The defect formation energy and outward shift of the neighbours of tungsten vacancies

For 12 tungsten vacancies, the defect formation energy and outward shift of the neighbours were calculated with PET-OMat-S+D3(BJ) using UPET 0.3.1, and the results are gathered in the following table.

| crystal | crystal structure | defect | defect formation energy (eV) | mean outward shift of neighbours (Å) |
|---|---|---|---|---|
| WTeSe | P-6m2 | W vacancy (next to 6 Te), cell of 23 atoms | 1.94 | −0.08 |
| W3MoTe4Se4 | Cm | W vacancy (next to 5 Se and 1 Te), cell of 23 atoms | 3.88 | −0.03 |
| WMoSe4 | P-3m1 | W vacancy, cell of 35 atoms | 4.26 | −0.06 |
| W4Se7S | P3m1 | W vacancy (site 2 of 4), cell of 35 atoms | 4.28 | −0.07 |
| WSeS | P-6m2 | W vacancy (next to 6 Se), cell of 23 atoms | 4.42 | −0.06 |
| W2Se3S | P3m1 | W vacancy (next to 6 Se), cell of 23 atoms | 4.45 | −0.05 |
| WMoSe3S | P3m1 | W vacancy, cell of 23 atoms | 4.46 | −0.05 |
| W3SeS5 | – | W vacancy (next to 5 S and 1 Se), sheet, cell of 26 atoms | 5.66 | −0.02 |
| W2Mo2Se3S5 | P3m1 | W vacancy (next to 6 S), cell of 35 atoms | 5.73 | 0.01 |
| WMoSeS3 | P3m1 | W vacancy, cell of 23 atoms | 6.23 | −0.02 |
| W3MoS8 | P-6m2 | W vacancy (site 1 of 2), cell of 47 atoms | 6.31 | −0.04 |
| WMoS4 | R3m | W vacancy, cell of 23 atoms | 6.32 | −0.03 |

On the whole, crystals with a larger outward shift of the neighbours also tend to have a higher defect formation energy, although the tendency is not without exceptions. The W vacancy in W3MoTe4Se4 runs against this tendency: its outward shift of the neighbours of −0.03 Å is larger than that of the W vacancy in WSeS (−0.06 Å), yet its defect formation energy, 3.88 eV, is lower than the 4.42 eV found for the W vacancy in WSeS.

Each defect is neutral, and its energy is calculated for atoms exchanged with the pure elements.